# Crystals of space group P2_13: volume per atom and density

This report covers 7 crystals of space group P2_13. Their volume per atom and density were obtained from PBEsol calculations carried out with VASP. The mean atomic mass is not a calculated property here. It is taken straight from the composition given by the formula.

| crystal | mean atomic mass (u) | volume per atom (Å³) | density (g/cm³) |
|---|---|---|---|
| CrSi | 40.04 | 11.75 | 5.657 |
| BeAu | 102.99 | 12.63 | 13.543 |
| MoSeO | 63.64 | 14.37 | 7.354 |
| MoGe | 84.29 | 15.12 | 9.256 |
| HfSn | 148.60 | 21.86 | 11.288 |
| PdBiTe | 147.67 | 24.48 | 10.017 |
| BaPtGe | 135.01 | 25.59 | 8.760 |

- In the density column the two ends are BeAu and CrSi: BeAu has the highest density with 13.543 g/cm³, and CrSi the lowest density with 5.657 g/cm³.
- Crystals with a higher mean atomic mass tend to have a higher density as well, though this is not a strict rule.
- An example that breaks the trend is PdBiTe, which has a higher mean atomic mass than BeAu (147.67 u and 102.99 u) but a density that is lower (10.017 g/cm³ and 13.543 g/cm³).
- The lower density of PdBiTe comes from the space its atoms fill. At 24.48 Å³ per atom, against 12.63 Å³ for BeAu, this more than offsets their greater mass.